### Crystals of space group C2/m that contain sulfur, lattice parameter c, longitudinal speed of sound and density

Table of lattice parameter c, longitudinal speed of sound and density, calculated with r2SCAN in the unnamed code, covering 10 crystals of space group C2/m that contain sulfur. Mean atomic mass comes straight from the formula, not from the calculations.

\begin{tabular}{lrrrr}
\hline
crystal & c (Å) & mean atomic mass (u) & longitudinal speed of sound (km/s) & density (g/cm³) \\
\hline
Al2NiS4 & 5.95 & 34.4 & 6.479 & 3.438 \\
Ca2Mg4TeS5 & 6.76 & 38.8 & 6.292 & 3.091 \\
Ti2NiS4 & 5.87 & 40.4 & 6.441 & 4.187 \\
Ca6Ge2SO & 7.04 & 43.4 & 5.313 & 2.955 \\
Ca2Mg4Te3S3 & 7.32 & 54.7 & 4.766 & 3.723 \\
GeSnSeS3 & 7.39 & 61.1 & 4.491 & 4.497 \\
Ca2Mg4Te5S & 7.31 & 70.6 & 4.440 & 4.378 \\
Cd5PbS6 & 6.78 & 80.1 & 4.394 & 6.258 \\
CdPbS2 & 6.92 & 95.9 & 3.886 & 6.790 \\
CdPb5S6 & 7.24 & 111.7 & 3.579 & 7.237 \\
\hline
\end{tabular}

The longitudinal speed of sound broadly runs against the mean atomic mass: a higher mean atomic mass usually comes with a lower longitudinal speed of sound. The trend fails for Ti2NiS4 and Ca2Mg4TeS5. Although the mean atomic mass of Ti2NiS4 is higher (40.4 u, against 38.8 u), its longitudinal speed of sound is higher, at 6.441 km/s against 6.292 km/s. Split by whether they contain lead: 3 crystals do, with a mean longitudinal speed of sound of 3.953 km/s, and the rest average 5.460 km/s.